The table below lists the calculated mean nearest-neighbour distance and effective hole mass of 15 sheets that contain selenium, obtained with r2SCAN+D3(BJ) in the unnamed plane-wave code.

```
crystal             form  mean nearest-neighbour distance (Å)  hole mass (mₑ)
InSe            3 layers                                2.665             3.1
GaInTeSe    single layer                                2.633             3.0
WMoSe3S         2 layers                                2.467             1.3
W2MoSeS5        2 layers                                2.414             1.0
Th2SeS5         2 layers                                2.507             0.8
Al2Se5          2 layers                                2.410             0.8
MgPSe3          2 layers                                2.301             0.6
Hg3AsSe3SI      2 layers                                2.508             0.5
WMoSe2S2    single layer                                2.444             0.5
AsSe2       single layer                                2.370             0.4
Sn4Se5S3    single layer                                2.633             0.4
Sn3Se5S     single layer                                2.664             0.4
Sn4Se7S     single layer                                2.674             0.4
Ga2TeSe         2 layers                                2.496             0.2
Zr2HfSe6        3 layers                                2.673             0.2
```

At the top of the range stands Sn4Se7S, with a mean nearest-neighbour distance of 2.674 Å. At the bottom stands MgPSe3, with 2.301 Å. For this set, knowing effective hole mass tells us little about mean nearest-neighbour distance.